### Films with (010) faces compared by ionisation energy, electron affinity and band gap

I ran SCAN calculations in GPAW 26.7.0 for 8 films with (010) faces, and the table collects the resulting ionisation energy, electron affinity and band gap. The geometries were relaxed beforehand, using PBE.

| crystal | crystal structure | film | ionisation energy (eV) | electron affinity (eV) | band gap (eV) |
|---|---|---|---|---|---|
| Ga3AlAs4(010) | Cm | 6.1 Å | 5.6 | 4.5 | 1.1 |
| AlGa4P5(010) | Imm2 | 9.7 Å | 5.7 | 4.5 | 1.3 |
| Al3GaAs3P(010) | Cm | 10.0 Å | 5.6 | 4.5 | 1.1 |
| Ga3Sb2P(010) | Imm2 | 12.7 Å | 4.7 | 4.3 | 0.4 |
| GaIn2SbAs2(010) | Imm2 | 6.5 Å | 4.7 | 4.2 | 0.4 |
| Ga3AsP2(010) | Imm2 | 11.8 Å | 5.4 | 4.2 | 1.2 |
| Al2GaAs2P(010) | Imm2 | 12.0 Å | 5.5 | 4.1 | 1.4 |
| YF3(010) | Pnma | 6.9 Å | 9.6 | 1.8 | 7.8 |

The 5 crystals that contain arsenic average 1.0 eV in band gap. The remaining ones average 3.2 eV. The band gap and the ionisation energy largely move in step: the larger the one, the higher the other, as a rule. The tendency does not hold for Ga3AsP2(010) compared with Ga3AlAs4(010). Although the band gap of Ga3AsP2(010) is larger (1.2 eV against 1.1 eV), its ionisation energy, 5.4 eV, is lower than the 5.6 eV of Ga3AlAs4(010).